Crystals of space group Imm2: density and mean nearest-neighbour distance

Calculated values of density and mean nearest-neighbour distance for 14 crystals of space group Imm2 follow. Method: MACE-MPA-0. Program: MACE 0.3.16. Unlike the other columns, the mean atomic mass follows directly from the formula.

| crystal | mean atomic mass (u) | density (g/cm³) | mean nearest-neighbour distance (Å) |
|---|---|---|---|
| Ge2N2O | 37.85 | 4.45 | 1.8073 |
| VSi4C5 | 22.33 | 3.43 | 1.9039 |
| MgHfAl2O6 | 35.28 | 5.98 | 1.9140 |
| Zr3Ge3N8 | 43.12 | 5.76 | 1.9768 |
| ScGa2InO6 | 39.52 | 5.61 | 2.0003 |
| Mg3ZnCoO5 | 27.72 | 4.65 | 2.1347 |
| Sc3AlGaN5 | 30.16 | 4.74 | 2.1420 |
| ZrHf2Nb2N5 | 70.41 | 10.09 | 2.2163 |
| NaAlCuS3 | 34.95 | 3.14 | 2.3199 |
| Co2SiSn | 66.17 | 7.43 | 2.4058 |
| Ga2Se3 | 75.27 | 4.75 | 2.4196 |
| Ga5As4P | 67.93 | 4.90 | 2.4427 |
| Ge3SnSe2S2 | 69.83 | 4.56 | 2.5303 |
| Mg2Zn2CdTe5 | 92.98 | 4.68 | 2.7607 |

Range of the mean nearest-neighbour distance: from 1.8073 Å for Ge2N2O to 2.7607 Å for Mg2Zn2CdTe5. A larger mean nearest-neighbour distance mostly goes with a higher mean atomic mass in this table. One case against the trend: for Mg3ZnCoO5 the mean nearest-neighbour distance is 2.1347 Å and the mean atomic mass is 27.72 u, for Ge2N2O the mean nearest-neighbour distance is 1.8073 Å and the mean atomic mass is 37.85 u. The larger mean nearest-neighbour distance here comes with the lower mean atomic mass.